Each of the 6 films with (100) faces in the table was calculated with LDA using SIESTA, and the columns give their band gap and electron affinity. The crystal structures used here had been relaxed beforehand with HSE06.

```
crystal         crystal structure    film  band gap (eV)  electron affinity (eV)
SrO2(100)                    Cmcm   5.2 Å            3.2                     0.6
K2S3(100)                  Cmc2_1   3.6 Å            1.7                     2.9
SrCu2SiS4(100)              I-42m  12.3 Å            1.6                     3.2
CdSn4Se5(100)                I4/m   9.3 Å            0.5                     4.1
AlCu2BS4(100)                 I-4   7.6 Å            1.2                     4.4
ScHfTaO6(100)              P4_2nm   7.2 Å            3.3                     4.5
```

Between the band gap and the electron affinity there is no clear relation in this table.